**Films with (010) faces that contain iridium: density of states near the Fermi level and work function**

For 8 films with (010) faces that contain iridium, the density of states near the Fermi level and work function were calculated with PBE. The calculations were done in CP2K 2026.2. The table shows the results. These calculations start from structures that had already been relaxed with PBEsol.

| crystal | crystal structure | film | DOS within 0.2 eV of the Fermi level (states/eV per atom) | work function (eV) |
|---|---|---|---|---|
| PtIr3(010) | Pmmn | 3.8 Å | 1.7 | 5.83 |
| PtIr(010) | Pmmn | 9.6 Å | 1.5 | 5.63 |
| RhIrO4(010) | Cmmm | 6.4 Å | 0.6 | 6.19 |
| Ti2Al3Ir(010) | – | 12 Å, Ir at the surface | 0.7 | 4.17 |
| AlCo2Ir(010) | Immm | 4.1 Å | 0.9 | 4.77 |
| TiIrO4(010) | Cmmm | 6.5 Å | 0.6 | 6.05 |
| IrRuGe2(010) | Pmn2_1 | 5.9 Å | 1.2 | 4.96 |
| Al4Cu5Ir(010) | C2/m | 6.0 Å | 0.4 | 4.68 |

The density of states near the Fermi level ranges from 0.4 states/eV per atom for Al4Cu5Ir(010) to 1.7 states/eV per atom for PtIr3(010). The work function does not show a clear connection to the density of states near the Fermi level here.